## Computed band gap and ionisation energy of films that contain selenium

Here 7 films that contain selenium appear with their band gap and ionisation energy, each computed with PBEsol using PySCF. We take the crystal structures from an earlier relaxation with PBE.

```
crystal              crystal structure                     film  band gap (eV)  ionisation energy (eV)
Cd2SeS(11-20)                     P3m1                    4.3 Å            2.3                     6.0
BiSeI(010)                        Pnma                    4.2 Å            2.0                     5.9
CdSe(110)                  zinc blende                    8.8 Å            1.3                     5.7
Pb3SeS2(11-20)                   P-3m1                    8.6 Å            1.2                     4.7
KSbSe2(001)                       P2/c                   12.5 Å            1.0                     5.0
Cs3RbAg2Au6Se6(010)                  –  11 Å, Ag at the surface            0.9                     4.6
BaAg2SnSe4(001)                   I222                    8.6 Å            0.9                     5.2
```

Crystals with a higher ionisation energy mostly have a larger band gap as well. Compare BaAg2SnSe4(001) with Pb3SeS2(11-20): BaAg2SnSe4(001) has the higher ionisation energy (5.2 eV versus 4.7 eV) but the smaller band gap (0.9 eV versus 1.2 eV). The ionisation energy peaks at 6.0 eV for Cd2SeS(11-20) and bottoms out at 4.6 eV for Cs3RbAg2Au6Se6(010).